Calculations with MACE-MPA-0, carried out in MACE, provide the distance to the site's neighbours, substitution energy and change in volume per atom of the 12 aluminium-doped crystals that contain arsenic listed in the table below.

\begin{tabular}{lrrrrr}
\hline
crystal & crystal structure & defect & mean distance to neighbours (Å) & substitution energy (eV) & change in volume (\%) \\
\hline
Si3As4 & P31c & Al-doped, cell of 28 atoms & 2.484 & -0.633 & 0.60 \\
BeCdGe2As4 & I-4 & Al-doped, cell of 40 atoms & 2.483 & -0.548 & -1.11 \\
Ga3AsP2 & P3m1 & Al-doped, cell of 24 atoms & 2.398 & -0.377 & -0.04 \\
BeSnAsP & Cc & Al-doped, cell of 32 atoms & 2.410 & -0.334 & 1.77 \\
In4SbAsP2 & R3m & Al-doped, cell of 32 atoms & 2.540 & -0.321 & -1.62 \\
GaAs & wurtzite & Al-doped, cell of 48 atoms & 2.477 & -0.285 & -0.04 \\
Be2SiGeAs4 & I-4 & Al-doped, cell of 40 atoms & 2.456 & -0.280 & 1.03 \\
ZnSiAsP & Cc & Al-doped, cell of 32 atoms & 2.405 & -0.246 & 1.00 \\
Ga2SbAs & P-4m2 & Al-doped, cell of 32 atoms & 2.578 & -0.146 & -0.10 \\
KHgAs & P6\_3/mmc & Al-doped, cell of 24 atoms & 2.503 & 0.167 & -1.52 \\
BaRh2As2 & I4/mmm & Al-doped, cell of 25 atoms & 2.461 & 0.377 & -1.00 \\
Mn3Ni3AsP2 & P-6 & Al-doped, cell of 27 atoms & 2.432 & 1.180 & 1.82 \\
\hline
\end{tabular}

Among these crystals, the substitution energy is highest for Al-doped Mn3Ni3AsP2 (1.180 eV) and lowest for Al-doped Si3As4 (-0.633 eV). The change in volume per atom does not appear to follow the substitution energy in any consistent way across this set of crystals. Each defect is taken to be neutral, and its energy is calculated for the exchange of atoms with the pure elements.